### Table of electron affinity and band gap, films that contain magnesium

Set: 8 films that contain magnesium. Quantities: electron affinity and band gap. Source: PBE+D3(BJ) calculations in CP2K. The crystal structures were relaxed beforehand with PBEsol.

| crystal | crystal structure | film | electron affinity (eV) | band gap (eV) |
|---|---|---|---|---|
| Mg2ZnCdO4(11-20) | R-3m | 6.1 Å | 4.21 | 0.64 |
| Mg2AsI(11-20) | R3m | 8.8 Å | 3.83 | 1.41 |
| MgZn2O3(11-20) | P3m1 | 8.1 Å | 3.97 | 1.71 |
| MgZn3O4(010) | Cm | 8.1 Å | 4.19 | 1.74 |
| MgO(110) | rock salt | 16.4 Å | 2.64 | 2.12 |
| Mg3ZnO4(110) | P4/mmm | 4.2 Å | 2.59 | 2.33 |
| Mg5ZnO6(010) | Cmmm | 12.7 Å | 1.76 | 2.45 |
| Mg5Zn3Sn2O10(11-20) | – | 8 Å, Sn at the surface | 2.56 | 2.46 |

The band gap is largest for Mg5Zn3Sn2O10(11-20) and smallest for Mg2ZnCdO4(11-20). The two values are 2.46 eV and 0.64 eV. A larger electron affinity usually goes with a smaller band gap in this table. MgZn3O4(010) goes against this. Its electron affinity is larger than that of Mg2AsI(11-20) (4.19 eV against 3.83 eV). Yet its band gap is larger (1.74 eV against 1.41 eV). Electron affinity: 4.21 eV for Mg2ZnCdO4(11-20), 4.19 eV for MgZn3O4(010). Band gap: 0.64 eV and 1.74 eV. Close in the first, clearly apart in the second.